I calculated the mean nearest-neighbour distance and formation energy of 13 crystals of space group Pm with r2SCAN+D3(BJ), using VASP, and collected the results in the following table.

| crystal | mean nearest-neighbour distance (Å) | formation energy (eV/atom) |
|---|---|---|
| NbW3Se2S6 | 2.441 | −0.82 |
| W3MoTe2Se3S3 | 2.489 | −0.61 |
| CdSn5O6 | 2.159 | −1.35 |
| Be4IBr6Cl | 2.168 | −1.30 |
| Sn4Te3SeS4 | 2.560 | −0.18 |
| ZrSnSe3S | 2.609 | −1.01 |
| GeSnSe3S | 2.542 | −0.31 |
| Sb8TeSe5S6 | 2.586 | −0.31 |
| W3MoTeSe3S4 | 2.463 | −0.74 |
| Sn4Se3S5 | 2.604 | −0.52 |
| VWMo2S8 | 2.382 | −0.88 |
| SbAs3Te4Se2 | 2.806 | −0.08 |
| InSb3Te6 | 2.984 | −0.20 |

Of all the crystals in the table, InSb3Te6 had the largest mean nearest-neighbour distance (2.984 Å), and CdSn5O6 had the smallest mean nearest-neighbour distance (2.159 Å). Crystals with a higher formation energy tended to have a larger mean nearest-neighbour distance as well. W3MoTe2Se3S3 and ZrSnSe3S went against this. With −0.61 eV/atom, W3MoTe2Se3S3 had a higher formation energy than ZrSnSe3S, which had −1.01 eV/atom. Even so, the mean nearest-neighbour distance of W3MoTe2Se3S3, 2.489 Å, was smaller than that of ZrSnSe3S, 2.609 Å. Sn4Te3SeS4 and Sn4Se3S5 likewise went against the tendency. In our results Sn4Te3SeS4 showed the higher formation energy (−0.18 eV/atom versus −0.52 eV/atom) together with a smaller mean nearest-neighbour distance (2.560 Å versus 2.604 Å).